A table of crystals that contain molybdenum with their mean nearest-neighbour distance and formation energy

Let us work through a set of 11 crystals that contain molybdenum. Their mean nearest-neighbour distance and formation energy were calculated with SIESTA at the LDA level and are listed below.

| crystal | structure | mean nearest-neighbour distance (Å) | formation energy (eV/atom) |
|---|---|---|---|
| TaW14Mo | I-42m | 2.568 | 0.0800 |
| WMo2 | P-3m1 | 2.705 | −0.0077 |
| V3Mo | P4/mmm | 2.581 | −0.0667 |
| NbCoMo | Ima2 | 2.486 | −0.1244 |
| MoSnS4 | Pmmn | 2.434 | −0.5428 |
| MoSnS4 | Cm | 2.428 | −0.5883 |
| NbCo2MoSi2 | Pmn2_1 | 2.343 | −0.7149 |
| MoN | P6_3mc | 2.130 | −1.0897 |
| NbWMo2S8 | P-6m2 | 2.405 | −1.2769 |
| W3MoO12 | R-3 | 1.890 | −2.4457 |
| TaMoO4 | P2_1/c | 2.001 | −2.6321 |

Now compare formation energy with mean nearest-neighbour distance. On the whole, the crystals with a higher formation energy are also the ones whose mean nearest-neighbour distance is larger. Compare TaW14Mo and WMo2. TaW14Mo has the higher formation energy, 0.0800 eV/atom against −0.0077 eV/atom. But its mean nearest-neighbour distance, 2.568 Å, is smaller than the 2.705 Å of WMo2. Of all the crystals listed, WMo2 has the largest mean nearest-neighbour distance, 2.705 Å, while W3MoO12 has the smallest, 1.890 Å.